## Sheets that contain oxygen: electron affinity, maximum atomic spin moment and ionisation energy

For 6 sheets that contain oxygen, the electron affinity, maximum atomic spin moment and ionisation energy were calculated in VASP at the PBEsol level and are listed in the table.

| crystal | electron affinity (eV) | max. spin moment of an atom (μB) | ionisation energy (eV) |
|---|---|---|---|
| MgMnH4O4 | 1.4 | 4.46 | 1.568 |
| NiH2O2 | 1.4 | 1.57 | 2.159 |
| Cr2BrClO2 | 4.8 | 2.83 | 5.322 |
| V2NiO6 | 5.4 | 1.45 | 6.214 |
| NiCl2O8 | 6.4 | 1.58 | 7.783 |
| NiI2O8 | 7.2 | 1.43 | 7.942 |

At the two ends of the maximum atomic spin moment range are MgMnH4O4, with 4.46 μB, and NiI2O8, with 1.43 μB. Sorting by maximum atomic spin moment roughly reverses the order by ionisation energy: a larger maximum atomic spin moment mostly goes with a lower ionisation energy.

Cr2BrClO2 goes against this tendency. Its maximum atomic spin moment is larger than that of NiH2O2 (2.83 μB against 1.57 μB), yet its ionisation energy is higher (5.322 eV against 2.159 eV). With a maximum atomic spin moment of 1.57 μB for NiH2O2 and 1.58 μB for NiCl2O8, the two are close in maximum atomic spin moment, yet their ionisation energies differ clearly: 2.159 eV against 7.783 eV.